### Table of transverse speed of sound, longitudinal speed of sound and lattice parameter a for crystals of the NiAs type

For each of 10 crystals of the NiAs type, the table records the transverse speed of sound, longitudinal speed of sound and lattice parameter a as calculated with LDA in SIESTA.

| crystal | transverse speed of sound (km/s) | longitudinal speed of sound (km/s) | a (Å) |
|---|---|---|---|
| NbS | 4.0 | 7.200 | 3.2457 |
| HfN | 3.5 | 6.118 | 3.0993 |
| WN | 2.8 | 5.919 | 2.8627 |
| GeSe | 2.4 | 4.358 | 3.8377 |
| SnS | 2.1 | 4.100 | 3.8556 |
| InTe | 1.9 | 3.482 | 4.2365 |
| SnSe | 1.9 | 3.643 | 4.0506 |
| PdTe | 1.7 | 4.102 | 4.1664 |
| CdSe | 1.6 | 3.802 | 3.9694 |
| AuSn | 1.4 | 3.360 | 4.3092 |

The lattice parameter a is largest for AuSn and smallest for WN, the two values being 4.3092 Å and 2.8627 Å. A higher longitudinal speed of sound generally goes with a smaller lattice parameter a in this table, with some exceptions. Compared with WN, NbS has the higher longitudinal speed of sound (7.200 km/s against 5.919 km/s) and yet the larger lattice parameter a (3.2457 Å against 2.8627 Å). A further exception is found in PdTe and CdSe. Although the longitudinal speed of sound of PdTe is higher, at 4.102 km/s compared with 3.802 km/s, its lattice parameter a (4.1664 Å) is larger than that of CdSe (3.9694 Å). Splitting the table gives a mean lattice parameter a of 4.0718 Å for the 3 crystals that contain tin and of 3.6311 Å for all others.